## Crystals of space group I4/mmm that contain tin compared by volume per atom and density

Here are 8 crystals of space group I4/mmm that contain tin with their volume per atom and density. The values come from PBE calculations run in VASP.

| crystal | volume per atom (Å³) | density (g/cm³) |
|---|---|---|
| SrSn3Te4 | 34.4 | 5.76 |
| Na2Zn2Sn | 24.3 | 4.04 |
| SnAs2 | 22.8 | 6.53 |
| SnSb3 | 28.1 | 7.14 |
| CdSn2 | 26.9 | 7.21 |
| Ge2SnTe3 | 29.2 | 6.13 |
| SnH | 15.6 | 6.38 |
| SnPb2S3 | 26.5 | 6.58 |

There's no clear trend linking the volume per atom to the density among these crystals. Density in g/cm³ is 1.6605 times the mean atomic mass (in u) divided by the volume per atom (in Å³). SrSn3Te4 has the largest volume per atom in the table (34.4 Å³), and SnH has the smallest volume per atom (15.6 Å³).